The following table gives mean nearest-neighbour distance and band gap for each of 8 crystals of space group Cm, as calculated at the rev-vdW-DF2 level in VASP. The results here do not indicate whether every crystal listed can be made. Several may exist only on paper.

\begin{tabular}{lrr}
\hline
crystal & mean nearest-neighbour distance (Å) & band gap (eV) \\
\hline
Sc3AlB2N6 & 1.712 & 1.703 \\
Ga4TeSe2S & 2.546 & 0.425 \\
Si3C5 & 1.592 & 0.323 \\
CdPtGe2O4 & 1.971 & 0.000 \\
Ga2InTeSe2 & 2.558 & 0.249 \\
ZnPbSe2 & 2.537 & 0.565 \\
TiMoSnS6 & 2.443 & 0.000 \\
CrMoN3F3 & 1.773 & 0.000 \\
\hline
\end{tabular}

In this table, the band gap and the mean nearest-neighbour distance show no clear relation to each other.